# Calculated band gap and lattice parameter c of crystals of space group R3c that contain oxygen

The band gap and lattice parameter c of 9 crystals of space group R3c that contain oxygen were calculated with PBEsol, using the unnamed plane-wave code, and are collected in the table.

```
crystal  band gap (eV)    c (Å)
Ag3PO4            0.86  10.6201
Ag3AsO4           0.27  10.7406
Ag3SbO4           0.00  10.7815
GdGaO3            3.18  13.1245
CrBiO3            1.19  13.3092
VFeO3             0.00  13.8002
TiCrO3            0.00  13.8779
VMnO3             0.00  14.2925
InBiO3            3.04  14.5779
```

In this table the band gap and the lattice parameter c show no clear relation. Along Ag3PO4 0.86 eV, Ag3AsO4 0.27 eV, Ag3SbO4 0.00 eV, where one element moves down its group, the band gap falls throughout.